For 6 films with (110) faces I calculated the mean nearest-neighbour distance and surface energy with PET-OMAD-S, running the calculations in UPET. The results are in the table that follows.

| crystal | crystal structure | film | mean nearest-neighbour distance (Å) | surface energy (J/m²) |
|---|---|---|---|---|
| CsRb3(110) | Fm-3m | 4.0 Å | 4.875 | 0.068 |
| ZnTe(110) | zinc blende | 13.0 Å | 2.597 | 0.317 |
| InAgS2(110) | I-42d | 8.4 Å | 2.434 | 0.392 |
| LiBi(110) | P4/mmm | 9.4 Å | 3.020 | 0.461 |
| HfTi2N3(110) | I4/mmm | 6.5 Å | 2.074 | 1.350 |
| MgSiN2(110) | I-42d | 6.5 Å | 1.782 | 2.167 |

Of all the crystals here, CsRb3(110) has the largest mean nearest-neighbour distance (4.875 Å), while MgSiN2(110) has the smallest (1.782 Å). Crystals with a larger mean nearest-neighbour distance mostly have a lower surface energy. LiBi(110) and ZnTe(110) go against this: with 3.020 Å against 2.597 Å, LiBi(110) has the larger mean nearest-neighbour distance, while its surface energy (0.461 J/m²) is higher than that of ZnTe(110) (0.317 J/m²).